What follows is a table of 12 crystals that contain potassium. The volume per atom, density and density of states near the Fermi level given for each were calculated in VASP with r2SCAN.

\begin{tabular}{lrrrr}
\hline
crystal & structure & volume per atom (Å³) & density (g/cm³) & DOS within 0.2 eV of the Fermi level (states/eV per atom) \\
\hline
KSrNbWO6 & F-43m & 12.691 & 6.53 & 0.2 \\
KLiBi2O6 & R3m & 14.798 & 6.28 & 1.1 \\
KCaNbWO6 & F-43m & 12.497 & 6.00 & 0.2 \\
KScRu2O6 & I-42m & 11.411 & 5.56 & 0.6 \\
KScRu2O6 & P4/mmm & 11.511 & 5.51 & 0.5 \\
KTa2AgS6 & Cmmm & 21.191 & 5.49 & 0.2 \\
KYNb2O6 & P4/mmm & 12.815 & 5.31 & 0.3 \\
KSn2As2 & R-3m & 28.548 & 4.96 & 0.3 \\
KHgI3 & cubic perovskite & 42.796 & 4.81 & 0.2 \\
KZr2AlO6 & Fm-3m & 14.016 & 4.08 & 0.4 \\
KC2 & I4/mmm & 22.577 & 1.55 & 1.3 \\
KS & P6\_3/mmc & 40.952 & 1.44 & 3.4 \\
\hline
\end{tabular}

The volume per atom spans a range from 11.411 Å³ for KScRu2O6 (I-42m) up to 42.796 Å³ for KHgI3. Crystals with a higher density tend to have a smaller volume per atom, though the rule is not without exceptions. Exceptions exist, and KSrNbWO6 and KScRu2O6 (I-42m) provide one. Although KSrNbWO6 has the higher density of the two, 6.53 g/cm³ against 5.56 g/cm³, its volume per atom of 12.691 Å³ is larger than that of KScRu2O6 (I-42m), 11.411 Å³. One might expect KSrNbWO6, with its larger volume per atom, to be the less dense crystal. It is the denser one because its mean atomic mass is 49.9 u, against 38.2 u for KScRu2O6 (I-42m), and density is this mass divided by the volume per atom. Another departure concerns KLiBi2O6 and KScRu2O6 (P4/mmm). Although KLiBi2O6 has the higher density of the two, 6.28 g/cm³ as opposed to 5.51 g/cm³, it shows the larger volume per atom: 14.798 Å³ against 11.511 Å³ for KScRu2O6 (P4/mmm). Comparing KLiBi2O6 with KScRu2O6 (P4/mmm), the greater density of KLiBi2O6 despite its larger volume per atom follows entirely from its heavier atoms, 56.0 u on average against 38.2 u. Mean atomic mass divided by volume per atom gives the density, and here the numerator dominates. Averaged over the 7 crystals that contain oxygen, the volume per atom comes to 12.820 Å³, compared with 31.213 Å³ for the rest.